We calculated the maximum atomic spin moment, density of states near the Fermi level and work function of 7 films that contain iron with vdW-DF-cx, using SIESTA 5.4.2, and collected the results in the table below. The crystal structures were relaxed beforehand with PBEsol.

| crystal | crystal structure | film | max. spin moment of an atom (μB) | DOS within 0.2 eV of the Fermi level (states/eV per atom) | work function (eV) |
|---|---|---|---|---|---|
| Al2FeIr(110) | Heusler | 8.3 Å | 2.1 | 0.900 | 4.72 |
| FePt3(111) | Cu3Au type | 6.7 Å | 3.2 | 1.028 | 5.50 |
| Nb5Mn3Fe2(010) | – | 11 Å, Fe at the surface | 1.4 | 1.029 | 4.03 |
| Fe5CoNi2(010) | Cmm2 | 7.7 Å | 2.9 | 1.047 | 4.70 |
| FeCo2(001) | Cmcm | 6.1 Å | 2.7 | 1.205 | 4.84 |
| Fe2TeSe(100) | Pmmn | 7.8 Å | 1.4 | 1.230 | 4.40 |
| MnAlFe2(110) | Heusler | 4.0 Å | 1.6 | 1.447 | 4.56 |

As a rule, a larger maximum atomic spin moment comes with a larger work function here, with some exceptions. Compare Fe5CoNi2(010) and Al2FeIr(110). The maximum atomic spin moment is 2.9 μB for Fe5CoNi2(010) and 2.1 μB for Al2FeIr(110), so Fe5CoNi2(010) has the larger maximum atomic spin moment. Still, its work function of 4.70 eV is smaller than the 4.72 eV of Al2FeIr(110).